### Point defects in crystals that contain selenium: defect formation energy, outward shift of the neighbours and maximum shift of a host atom

Here we compare 9 point defects in crystals that contain selenium. We calculate their defect formation energy, outward shift of the neighbours and maximum shift of a host atom with PET-MAD-S 1.6+D3(BJ), using UPET.

| crystal | crystal structure | defect | defect formation energy (eV) | mean outward shift of neighbours (Å) | max. shift of a host atom (Å) |
|---|---|---|---|---|---|
| ZnPbTeSe | R3m | Se vacancy, cell of 27 atoms | 2.0 | -0.9 | 1.40 |
| In2SeS | R3m | In vacancy (next to 1 In and 3 Se), cell of 27 atoms | 2.4 | -0.8 | 1.26 |
| Zn2SeS | R3m | Se vacancy, cell of 27 atoms | 3.5 | -0.3 | 0.63 |
| GaCuSe2 | I-42d | Cu vacancy, cell of 31 atoms | 0.2 | -0.1 | 0.13 |
| SnSeS | P3m1 | S-on-Sn antisite (site 3 of 4), cell of 36 atoms | 2.4 | -0.1 | 0.12 |
| TiSn2Se3S3 | P3m1 | S-on-Sn antisite (site 1 of 2), cell of 36 atoms | 2.7 | -0.1 | 0.10 |
| TiSn2Se6 | P-3m1 | Ti vacancy, cell of 35 atoms | 5.8 | 0.0 | 0.64 |
| HfSeS | P3m1 | S-on-Se antisite, +1% biaxial strain in the (0001) plane, cell of 27 atoms | -0.5 | 0.0 | 0.02 |
| Mo3Se2S4 | – | Se vacancy, sheet, cell of 35 atoms | 2.4 | 0.1 | 0.09 |

The maximum shift of a host atom ranges from 0.02 Å for the S-on-Se antisite in HfSeS to 1.40 Å for the Se vacancy in ZnPbTeSe. Where the maximum shift of a host atom is larger, the outward shift of the neighbours tends to be smaller. The Ti vacancy in TiSn2Se6 and the S-on-Sn antisite in SnSeS break the tendency. The maximum shift of a host atom is larger for the Ti vacancy in TiSn2Se6 (0.64 Å, against 0.12 Å), while the outward shift of the neighbours is larger for the Ti vacancy in TiSn2Se6 (0.0 Å, against -0.1 Å).